GFN1-xTB calculations in tblite give the maximum shift of a host atom and outward shift of the neighbours shown below for 11 point defects in crystals that contain nitrogen.

| crystal | crystal structure | defect | max. shift of a host atom (Å) | mean outward shift of neighbours (Å) |
|---|---|---|---|---|
| B3PN2 | P3m1 | P vacancy, cell of 23 atoms | 0.32 | -0.192 |
| Ti4MoN5 | C2/m | Ti vacancy (site 2 of 2), cell of 29 atoms | 0.20 | 0.125 |
| ZrTi4N5 | I4/m | Ti vacancy, cell of 29 atoms | 0.16 | 0.119 |
| Si2GeN4 | P2_1/m | Si-on-Ge antisite, cell of 28 atoms | 0.14 | -0.111 |
| TiN | NiAs type | Ti vacancy, cell of 35 atoms | 0.14 | 0.126 |
| Ti6CN5 | C2/m | Ti vacancy (next to 2 C and 4 N), cell of 23 atoms | 0.12 | 0.082 |
| Ti3CN2 | C2/m | Ti vacancy (site 3 of 4), cell of 35 atoms | 0.11 | 0.078 |
| Al5GaAs3P2N | Cm | P-on-As antisite (site 2 of 3), cell of 36 atoms | 0.06 | -0.051 |
| HfTi4N5 | R-3m | Ti-on-Hf antisite, cell of 40 atoms | 0.06 | 0.001 |
| Ti4CN3 | Pmmm | N-on-C antisite, cell of 32 atoms | 0.03 | 0.005 |
| Ti2CN | P4/mmm | N-on-C antisite, cell of 32 atoms | 0.03 | 0.006 |

The outward shift of the neighbours and the maximum shift of a host atom show no clear relation in this table. The 4 crystals that contain carbon have a mean maximum shift of a host atom of 0.07 Å, the others one of 0.15 Å.